# Mean nearest-neighbour distance and density for a set of crystals of space group P3m1

We computed the mean nearest-neighbour distance and density of 6 crystals of space group P3m1 with r2SCAN in the unnamed plane-wave code. The values are listed below.

| crystal | mean nearest-neighbour distance (Å) | density (g/cm³) |
|---|---|---|
| Si11Pb | 2.37 | 3.3 |
| Al5GaSb6 | 2.67 | 4.4 |
| Zr2MoC2N | 2.25 | 7.4 |
| ZrHfNbN3 | 2.23 | 9.8 |
| TaNb2MoC2 | 2.17 | 9.9 |
| Ta3NbC2 | 2.19 | 13.2 |

In most cases, a larger mean nearest-neighbour distance goes together with a lower density. A comparison of Al5GaSb6 with Si11Pb runs against this tendency: Al5GaSb6 has a larger mean nearest-neighbour distance (2.67 Å against 2.37 Å), and yet its density, 4.4 g/cm³, is higher than the 3.3 g/cm³ of Si11Pb.